For 17 oxygen interstitials in crystals that contain oxygen, we calculated the gap between filled and empty levels, defect formation energy and maximum shift of a host atom with PBEsol, using the unnamed code. The results are collected in the table that follows.

| crystal | crystal structure | defect | gap between filled and empty levels (eV) | defect formation energy (eV) | max. shift of a host atom (Å) |
|---|---|---|---|---|---|
| MgO | rock salt | O interstitial, cell of 55 atoms | 4.00 | 8.106 | 0.695 |
| ZrO2 | P2_1/c | O interstitial, cell of 25 atoms | 3.51 | 6.569 | 0.685 |
| MoO3 | P2_1/c | O interstitial, cell of 33 atoms | 0.81 | 4.052 | 0.686 |
| MgSb2O6 | P4_2/mnm | O interstitial, cell of 37 atoms | 1.37 | 2.129 | 0.719 |
| Fe2TeSO8F2 | C2 | O interstitial, cell of 29 atoms | 0.65 | 1.779 | 1.112 |
| GeO2 | P3_221 | O interstitial, cell of 28 atoms | 2.41 | 1.768 | 0.935 |
| LiLa2FeO6 | R-3 | O interstitial, cell of 41 atoms | 0.55 | 1.734 | 0.517 |
| MgZnO2 | P3m1 | O interstitial, cell of 37 atoms | 1.53 | 1.554 | 0.804 |
| BaSrTi2O6 | Cm | O interstitial, cell of 31 atoms | 2.01 | 1.521 | 0.946 |
| LiAlO2 | P4_12_12 | O interstitial, cell of 33 atoms | 3.88 | 1.515 | 0.878 |
| SrAu2O4 | I4_1/a | O interstitial, cell of 29 atoms | 1.65 | 1.418 | 0.696 |
| ZnCdO2 | Pmn2_1 | O interstitial, cell of 33 atoms | 0.13 | 1.339 | 0.770 |
| Y2TaNbO8 | C2 | O interstitial, cell of 25 atoms | 3.16 | 1.331 | 0.851 |
| TiO2 | I4_1/amd | O interstitial, cell of 31 atoms | 2.38 | 1.111 | 0.697 |
| Ba2TaBiO6 | R-3 | O interstitial, cell of 41 atoms | 2.61 | 0.633 | 0.793 |
| HfTiO4 | Pmc2_1 | O interstitial, cell of 25 atoms | 2.82 | 0.570 | 0.777 |
| Ba2CoO4 | Pnma | O interstitial, cell of 29 atoms | 0.13 | 0.288 | 0.665 |

In this table, the gap between filled and empty levels and the maximum shift of a host atom show no clear relation to each other. Compare the O interstitial in GeO2 and the O interstitial in TiO2. Their gap between filled and empty levels hardly differs, at 2.41 eV and 2.38 eV, while their maximum shift of a host atom is clearly apart, at 0.935 Å and 0.697 Å.